Listed below are the effective electron mass and lattice parameter a of 6 crystals of space group P-4m2 that contain nitrogen, as calculated with LAK in VASP.

\begin{tabular}{lrr}
\hline
crystal & electron mass (mₑ) & a (Å) \\
\hline
GaInN2 & 0.09 & 3.38 \\
InBN2 & 0.19 & 2.96 \\
YGaN2 & 0.24 & 3.50 \\
GaAlN2 & 0.27 & 3.16 \\
B2PN & 0.34 & 2.92 \\
ScInN2 & 0.29 & 3.54 \\
\hline
\end{tabular}

For the crystals considered here, lattice parameter a and effective electron mass vary largely independently of each other.